### Calculated band gaps for crystals that contain oxygen

For 12 crystals that contain oxygen we calculated the band gaps with r2SCAN in VASP 6.6.1, and the table collects the results. These calculations use structures that were relaxed with a different method, PBE. The column with the mean atomic mass needs no calculation at all. You can read it off the formula.

```json
[
  {"crystal": "YTaO4 (C2/m)", "mean atomic mass (u)": 55.64, "band gap (eV)": 4.2},
  {"crystal": "Mg5ZnO6 (P2/m)", "mean atomic mass (u)": 23.57, "band gap (eV)": 4.2},
  {"crystal": "HfSiSnO6 (P222_1)", "mean atomic mass (u)": 46.81, "band gap (eV)": 3.9},
  {"crystal": "Rb2Al2BiSbO7 (P3m1)", "mean atomic mass (u)": 51.36, "band gap (eV)": 3.7},
  {"crystal": "Si3SnO8 (P2/m)", "mean atomic mass (u)": 27.58, "band gap (eV)": 3.4},
  {"crystal": "ScTaO4 (P-4m2)", "mean atomic mass (u)": 48.32, "band gap (eV)": 3.0},
  {"crystal": "Mg2ZrHfO6 (P4/mmm)", "mean atomic mass (u)": 41.43, "band gap (eV)": 1.4},
  {"crystal": "Li2NbOsO6 (R3)", "mean atomic mass (u)": 39.30, "band gap (eV)": 0.2},
  {"crystal": "ZrTaNbO6 (P3m1)", "mean atomic mass (u)": 51.23, "band gap (eV)": 0.0},
  {"crystal": "Ti3VO8 (P-4m2)", "mean atomic mass (u)": 26.88, "band gap (eV)": 0.0},
  {"crystal": "Rb2Sn2O5 (P4/mmm)", "mean atomic mass (u)": 54.26, "band gap (eV)": 0.0},
  {"crystal": "LaCuSbO (P4/nmm)", "mean atomic mass (u)": 85.05, "band gap (eV)": 0.0}
]
```

The mean atomic mass and the band gap seem unrelated for these crystals, at least in any way the table makes clear.